# Reading a table of densities of states near the Fermi level for crystals that contain sulfur

We calculated the densities of states near the Fermi level of 10 crystals that contain sulfur with LDA, running the calculations in GPAW 26.7.0. The table gathers the results. The structures used here were relaxed beforehand with PBE, another method. Note the difference in origin: the mean atomic mass follows from the formula, not from the calculations.

| crystal | DOS within 0.2 eV of the Fermi level (states/eV per atom) | mean atomic mass (u) |
|---|---|---|
| Hf3Bi2S3 (P-62m) | 0.26 | 131 |
| TaCuS2 (P6_3mc) | 0.04 | 77 |
| Cd3CS (Pmmm) | 0.07 | 76 |
| Zn4As2S (P4/mmm) | 0.33 | 63 |
| InGeSbS4 (I-4m2) | 0.15 | 62 |
| NbSO (Cmmm) | 0.55 | 47 |
| NiS (NiAs type) | 0.65 | 45 |
| VMoS5 (I4mm) | 0.67 | 44 |
| V2NiS4 (C2/m) | 0.79 | 41 |
| Ti2P4S (P-6m2) | 0.68 | 36 |

In this table, density of states near the Fermi level and mean atomic mass tend to pull against each other, with a higher density of states near the Fermi level in most cases pairing with a lower mean atomic mass. Not every pair follows this rule. Hf3Bi2S3 has a higher density of states near the Fermi level than Cd3CS (0.26 states/eV per atom against 0.07 states/eV per atom), yet its mean atomic mass is higher: 131 u against 76 u.